## Single layers: band gap, ionisation energy and electron affinity

For this part of the report, 16 single layers were calculated with LDA in GPAW, and their band gap, ionisation energy and electron affinity are given in the table. Before these calculations, all structures had been relaxed with rev-vdW-DF2.

```
crystal,band gap (eV),ionisation energy (eV),electron affinity (eV)
BN,4.5,6.07,1.587
GeSiO3,4.2,6.07,1.858
MgCl2,5.8,8.42,2.607
PbSe,1.1,4.72,3.600
As,1.6,5.40,3.801
P,1.9,6.15,4.237
BSb,0.3,4.77,4.440
MnI2,0.8,5.50,4.750
PtS2,1.7,6.56,4.856
MnCl2,1.3,6.33,5.065
CrCl3,1.6,6.66,5.108
TlAuI4,0.6,5.90,5.317
WO2,1.4,6.72,5.328
TiMnI6,0.3,5.66,5.386
Na2ReI6,0.6,6.14,5.500
Ag2ReCl6,0.4,6.33,5.945
```

I found that a larger electron affinity usually went together with a smaller band gap. An exception to this was WO2: its electron affinity (5.328 eV) was larger than that of BSb (4.440 eV), but its band gap (1.4 eV) was larger than that of BSb (0.3 eV). For the 4 crystals that contain iodine, the mean band gap came to 0.6 eV, compared with 2.1 eV for all the others.